### Table of mean nearest-neighbour distance and surface energy for films that contain titanium

Using MACE at the MACE-MPA-0 level, the mean nearest-neighbour distance and surface energy were obtained for 15 films that contain titanium. They are listed below.

```
crystal            crystal structure    film  mean nearest-neighbour distance (Å)  surface energy (J/m²)
TiSiC2(11-20)                 P6_3mc   4.8 Å                               1.8610                  1.974
Ti2InN3(10-10)                 P-3m1   8.0 Å                               1.9537                  1.226
TiO(10-10)                     P-62m  15.6 Å                               2.0025                  1.141
ZrTiVN3(11-20)                  P3m1   9.1 Å                               2.0428                  1.958
TiMoN2(11-20)                  P-6m2   8.5 Å                               2.0542                  2.157
TiMo3CN(010)                    Imm2   4.2 Å                               2.0815                  2.012
ZrTi2NbN4(11-20)                 R3m   4.6 Å                               2.0844                  2.443
TiAl2Co(11-20)                   R3m   7.1 Å                               2.4348                  1.404
Ti2NiPtGe2(11-20)                R3m   8.1 Å                               2.4356                  1.664
ZrTiSi4(010)                    Amm2   7.2 Å                               2.4941                  1.962
Ti2MnCo(110)                  P4/mmm   8.4 Å                               2.4998                  2.251
TiNiCu(110)                     I4mm   6.6 Å                               2.5008                  1.700
TiSi2(010)                      Fddd   6.1 Å                               2.5369                  1.977
Ti2NbAl3(10-10)                P-3m1  15.6 Å                               2.6618                  1.684
TiAu2(001)                    I4/mmm  12.7 Å                               2.8341                  1.237
```

The mean nearest-neighbour distance and the surface energy appear unrelated for these crystals. The surface energy ranges from 1.141 J/m² for TiO(10-10) to 2.443 J/m² for ZrTi2NbN4(11-20).

For the 3 crystals that contain zirconium, the mean surface energy is 2.121 J/m². The remaining crystals give 1.702 J/m². Ti2MnCo(110) and TiNiCu(110) have nearly the same mean nearest-neighbour distance (2.4998 Å and 2.5008 Å) but clearly different surface energies (2.251 J/m² and 1.700 J/m²).